## Calculated volume per atom, elastic constant C12 and Debye temperature of crystals that contain palladium

For 19 crystals that contain palladium, the table gives the volume per atom, elastic constant C12 and Debye temperature as calculated with EAM in LAMMPS 22 Jul 2025.

```
crystal,volume per atom (Å³),C12 (GPa),elastic Debye temperature (K)
Pd4W (I4/m),15.6,135,222.22
TiPdPt2 (P4mm),15.6,137,236.12
Fe3PdPt3 (R3),13.1,187,268.43
Fe2PdPt (P3m1),13.1,171,278.97
NiPdPt (P3m1),13.6,181,286.84
Fe4Ni2PdPt (P4/mmm),12.1,144,300.77
CoPd8 (I4/mmm),14.4,132,301.89
FePd (WC type),13.3,157,303.70
Fe2Pd (P-6m2),12.9,136,306.83
CoPdPt (P3m1),13.6,199,307.49
Co2AgPd (P-6m2),13.7,146,314.03
FeNi3Pd2 (P4mm),12.5,92,326.57
Fe3NiPdPt (P3m1),12.1,156,333.78
Fe4CoPd5 (P4/mmm),13.3,108,334.35
Ni2Pd (I4/mmm),12.4,84,336.12
CoNiPd (I4mm),12.5,96,342.06
CoNi2Pd (R3m),12.2,120,362.24
Fe2CoNi4Pd (P4/mmm),11.7,71,369.41
Co2Ni3Pd (P3m1),11.8,127,383.17
```

On the whole, the volume per atom falls as the Debye temperature rises, though not in every case. A counterexample is Fe4CoPd5, whose Debye temperature of 334.35 K is higher than the 300.77 K of Fe4Ni2PdPt, while its volume per atom, 13.3 Å³, is larger than the 12.1 Å³ found for Fe4Ni2PdPt. Among the crystals, 9 contain nickel. Their mean Debye temperature is 337.88 K, that of the others 287.40 K. Of the crystals listed, Co2Ni3Pd has the highest Debye temperature, at 383.17 K, and Pd4W the lowest Debye temperature, at 222.22 K.